Crystals that contain silicon: band gap and effective electron mass

For 14 crystals that contain silicon we computed the band gap and effective electron mass at the HSE06 level in VASP 6.6.1. The results are given in the following table. Calculations of this kind do not show whether all of these crystals can be made, and some of them exist only on paper.

```
crystal	structure	band gap (eV)	electron mass (mₑ)
SiS2	I-42d	4.30	0.50
SiO2	P6_3/mmc	7.19	0.60
ZnSiSb2	I-42d	1.18	0.16
SiC	zinc blende	2.25	0.28
SrGaSiH	P3m1	0.95	0.27
Si2N2O	Cmc2_1	6.62	0.46
CaSiO3	cubic perovskite	5.83	0.37
TaIrSi	half-Heusler	1.49	0.27
ZnSiSbAs	C2	1.06	0.12
Si5SnN8	Pm	4.65	0.51
Hf2SiGeO8	P2/c	6.93	0.60
SiO2	P2_1	7.40	0.57
Ti3SiO8	P3m1	5.11	1.23
Si3Sn3N8	Pm	3.03	0.32
```

For the effective electron mass, the range runs from 0.12 mₑ for ZnSiSbAs up to 1.23 mₑ for Ti3SiO8. There is a tendency for a larger band gap to come with a larger effective electron mass, with some exceptions. The trend does not hold for SiO2 (P2_1) and Ti3SiO8. The band gap is 7.40 eV for SiO2 (P2_1) and 5.11 eV for Ti3SiO8, while the effective electron mass is 0.57 mₑ for SiO2 (P2_1), which is smaller than the 1.23 mₑ of Ti3SiO8. Among the 6 crystals that contain oxygen, the mean effective electron mass comes to 0.64 mₑ. The other crystals reach a mean of 0.30 mₑ.